# Distance to the site's neighbours, gap between filled and empty levels and substitution energy calculated for silver-doped crystals that contain oxygen

The table contains 19 silver-doped crystals that contain oxygen together with their distance to the site's neighbours, gap between filled and empty levels and substitution energy, which were calculated with r2SCAN in the unnamed plane-wave code.

| crystal | crystal structure | defect | mean distance to neighbours (Å) | gap between filled and empty levels (eV) | substitution energy (eV) |
|---|---|---|---|---|---|
| LaYCuAuO4 | P-6m2 | Ag-doped, cell of 48 atoms | 2.0087 | 2.709 | 0.622 |
| Cd3Cu2Sn3O8 | C2 | Ag-doped, cell of 32 atoms | 2.8245 | 0.000 | 0.997 |
| Na2Be2O3 | P2_1/c | Ag-doped, cell of 28 atoms | 2.3354 | 3.774 | 3.013 |
| HfPbO3 | R3c | Ag-doped, cell of 30 atoms | 2.6573 | 0.283 | 3.300 |
| TiZnO3 | R-3 | Ag-doped, cell of 40 atoms | 2.2362 | 0.000 | 3.979 |
| LiNbO3 | R3c | Ag-doped, cell of 40 atoms | 2.4540 | 2.808 | 4.143 |
| MgZn5O6 | Cm | Ag-doped, cell of 36 atoms | 2.2150 | 0.000 | 4.226 |
| In2Si2O7 | C2/m | Ag-doped, cell of 33 atoms | 2.1981 | 0.677 | 5.877 |
| MgZnO2 | P-4m2 | Ag-doped, cell of 32 atoms | 2.1939 | 0.329 | 6.592 |
| MgMoO4 | C2/m | Ag-doped, cell of 24 atoms | 2.2351 | 0.467 | 6.840 |
| Mg2GeO4 | spinel | Ag-doped, cell of 56 atoms | 2.2293 | 0.000 | 7.176 |
| MgGeO3 | R-3 | Ag-doped, cell of 40 atoms | 2.2379 | 0.000 | 7.195 |
| Ge2SnO6 | C2 | Ag-doped, cell of 36 atoms | 2.0136 | 0.872 | 7.785 |
| GeO2 | P4_12_12 | Ag-doped, cell of 24 atoms | 1.9579 | 0.000 | 8.112 |
| CaSO4 | Cmcm | Ag-doped, cell of 48 atoms | 2.4996 | 0.525 | 8.798 |
| Al2O3 | R-3c | Ag-doped, cell of 70 atoms | 2.1028 | 1.155 | 9.976 |
| LaAlO3 | R-3c | Ag-doped, cell of 40 atoms | 2.0911 | 1.070 | 10.235 |
| SrTiO3 | I4/mcm | Ag-doped, cell of 40 atoms | 2.0381 | 0.000 | 11.773 |
| WO3 | P4/ncc | Ag-doped, cell of 32 atoms | 1.9876 | 0.000 | 14.553 |

The substitution energy and the gap between filled and empty levels did not appear to be related in any clear way. The defects had no charge, and the energies assumed that atoms were exchanged with the pure elements.